Crystals that contain selenium: mean nearest-neighbour distance, effective electron mass and effective hole mass

The mean nearest-neighbour distance, effective electron mass and effective hole mass of 11 crystals that contain selenium were calculated with AM05, using SIESTA, and are given in the table.

| crystal | structure | mean nearest-neighbour distance (Å) | electron mass (mₑ) | hole mass (mₑ) |
|---|---|---|---|---|
| Li2Se | Pn-3m | 2.4137 | 0.35 | 3.7 |
| ZnSe | zinc blende | 2.4683 | 0.10 | 0.2 |
| Ag2Se | Pn-3m | 2.4699 | 0.26 | 0.9 |
| Cd3SeS2 | Imm2 | 2.5375 | 0.11 | 0.3 |
| MgCdSeS | P3m1 | 2.5421 | 0.17 | 0.5 |
| MgCd4HgSe4S2 | Cm | 2.5693 | 0.09 | 0.3 |
| BeCd3Te2Se2 | P3m1 | 2.6050 | 0.09 | 0.2 |
| ZnHgPbSe3 | P3m1 | 2.6158 | 0.16 | 0.6 |
| MgCd2HgSe4 | Cm | 2.6360 | 0.08 | 0.2 |
| Na8SeS3 | Pm-3m | 2.8639 | 0.28 | 0.9 |
| Mg3Te2Se | P-3m1 | 2.8822 | 0.22 | 0.3 |

Here effective hole mass says little about mean nearest-neighbour distance.